A table of crystals of space group R3 that contain oxygen with lattice parameter a and band gap

The lattice parameter a and band gap below are computed values. We got them with vdW-DF-C09 in SIESTA, for 15 crystals of space group R3 that contain oxygen.

| crystal | a (Å) | band gap (eV) |
|---|---|---|
| Zn2HgO3 | 5.785 | 0.000 |
| V2CuHO6 | 4.743 | 0.490 |
| LiPb2BiO6 | 5.800 | 0.688 |
| Na2NbBiO6 | 5.627 | 0.813 |
| V2AgHO6 | 4.795 | 1.088 |
| ScAlBi2O6 | 5.645 | 1.707 |
| NaV2HO6 | 4.782 | 2.185 |
| KV2HO6 | 4.802 | 2.193 |
| ScAlIn2O6 | 5.336 | 2.482 |
| Na2TaNbO6 | 5.499 | 2.545 |
| Li2TaSbO6 | 5.175 | 2.655 |
| NaLiNb2O6 | 5.344 | 2.997 |
| Li2TaNbO6 | 5.157 | 3.399 |
| LaYScAlO6 | 5.521 | 4.526 |
| LaLuAl2O6 | 5.313 | 4.860 |

Sort by the lattice parameter a and look at the band gap. It jumps around. No clear relation.